This table covers 17 films that contain tellurium. Listed are minimum direct gap and ionisation energy, calculated at the LDA level with GPAW 26.7.0. All structures had been relaxed with r2SCAN before these calculations.

| crystal | crystal structure | film | minimum direct gap (eV) | ionisation energy (eV) |
|---|---|---|---|---|
| BaTeO3(001) | P2_1/m | 20.3 Å | 2.80 | 5.4 |
| PbTe(11-20) | NiAs type | 9.0 Å | 1.03 | 4.6 |
| Ge2Sb2Te5(010) | Cm | 12.0 Å | 0.58 | 4.8 |
| SrCaTe2(110) | P4/mmm | 16.2 Å | 1.68 | 4.7 |
| Pb3TeSe2(001) | Immm | 19.8 Å | 0.20 | 4.7 |
| Cd2TeSe(100) | Pmn2_1 | 8.9 Å | 1.41 | 5.8 |
| MgZnTe2(11-20) | R3m | 8.8 Å | 1.99 | 5.7 |
| Ag4TeSe(010) | Pc | 8.7 Å | 0.53 | 5.1 |
| CdPbTeS(11-20) | R3m | 8.4 Å | 1.54 | 5.1 |
| MgCd2Te2Se(11-20) | P3m1 | 4.5 Å | 2.18 | 5.9 |
| ZnCdTe2(11-20) | P3m1 | 6.6 Å | 1.80 | 5.7 |
| Zn2TeSe(11-20) | P3m1 | 4.2 Å | 2.86 | 6.0 |
| Pb2TeSe(001) | C2/m | 21.8 Å | 0.50 | 4.2 |
| MgZn2Te3(11-20) | P3m1 | 4.4 Å | 2.44 | 5.8 |
| Cs2TeI6(111) | Fm-3m | 20.1 Å | 1.31 | 5.9 |
| HgTe(110) | zinc blende | 6.9 Å | 0.68 | 5.1 |
| Cd2HgTe2Se(11-20) | P3m1 | 4.5 Å | 1.70 | 5.5 |

Crystals with a larger minimum direct gap mostly have a higher ionisation energy as well. BaTeO3(001) and Cs2TeI6(111) run against this tendency. BaTeO3(001) has the larger minimum direct gap, 2.80 eV against 1.31 eV, yet its ionisation energy is lower: 5.4 eV against 5.9 eV. Of the crystals, 4 contain zinc. Their minimum direct gap averages 2.27 eV, against 1.24 eV for the remainder. Zn2TeSe(11-20) has the largest minimum direct gap, 2.86 eV, and Pb3TeSe2(001) the smallest, 0.20 eV.